Notes on formation energy, density of states at the Fermi level, volume per atom and lattice parameter c in crystals of space group P4mm that contain germanium

For each of 6 crystals of space group P4mm that contain germanium, the formation energy, density of states at the Fermi level, volume per atom and lattice parameter c were calculated with PBEsol, using GPAW, and are entered in the table.

| crystal | formation energy (eV/atom) | DOS at the Fermi level (states/eV per atom) | volume per atom (Å³) | c (Å) |
|---|---|---|---|---|
| PdPtGe2 | −0.452 | 0.16 | 15.6 | 5.090 |
| Mn2AlGaGe2 | −0.189 | 0.64 | 14.5 | 5.793 |
| TaWSi3Ge | −0.380 | 0.22 | 14.3 | 8.083 |
| WMoSi3Ge | −0.409 | 0.10 | 13.7 | 7.921 |
| VWSi3Ge | −0.379 | 0.33 | 13.4 | 7.896 |
| RuWSi3Ge | −0.279 | 0.45 | 13.6 | 7.773 |

Range of density of states at the Fermi level: from 0.10 states/eV per atom for WMoSi3Ge up to 0.64 states/eV per atom for Mn2AlGaGe2. The density of states at the Fermi level broadly follows the formation energy: a higher formation energy usually comes with a higher density of states at the Fermi level. WMoSi3Ge goes against this: its formation energy is higher than that of PdPtGe2 (−0.409 eV/atom against −0.452 eV/atom), yet its density of states at the Fermi level of 0.10 states/eV per atom is lower than the 0.16 states/eV per atom of PdPtGe2.